Change in volume per atom and maximum gap near the Fermi level, calculated with r2SCAN in VASP 6.6.1, for 11 indium-doped crystals. Values are below.

| crystal | crystal structure | defect | change in volume (%) | max. gap near the Fermi level (eV) |
|---|---|---|---|---|
| RbCdF3 | cubic perovskite | In-doped, cell of 35 atoms | 0.8 | 3.7 |
| SrSnO3 | R-3 | In-doped, cell of 30 atoms | 0.8 | 3.2 |
| Si5SnN8 | Pm | In-doped, cell of 28 atoms | 5.0 | 2.8 |
| MgGeN2 | R-3m | In-doped, cell of 28 atoms | 4.1 | 2.4 |
| Mg2ZnO3 | P-6m2 | In-doped, cell of 48 atoms | 2.3 | 2.2 |
| Mg2SeS | R3m | In-doped, cell of 28 atoms | 2.0 | 2.0 |
| Mg2Cd3Te5 | R3m | In-doped, cell of 30 atoms | 1.6 | 1.3 |
| BAs | zinc blende | In-doped, cell of 54 atoms | 3.5 | 1.2 |
| MgCuO2 | P2_1/m | In-doped, cell of 32 atoms | 0.8 | 1.1 |
| Cd2TeSe | P-4m2 | In-doped, cell of 32 atoms | 1.0 | 0.7 |
| CaMg2Bi2 | P-3m1 | In-doped, cell of 30 atoms | 1.1 | 0.4 |

Largest value of maximum gap near the Fermi level is for In-doped RbCdF3 (3.7 eV). Smallest is for In-doped CaMg2Bi2 (0.4 eV). Checked maximum gap near the Fermi level against change in volume per atom. No clear relation in this set.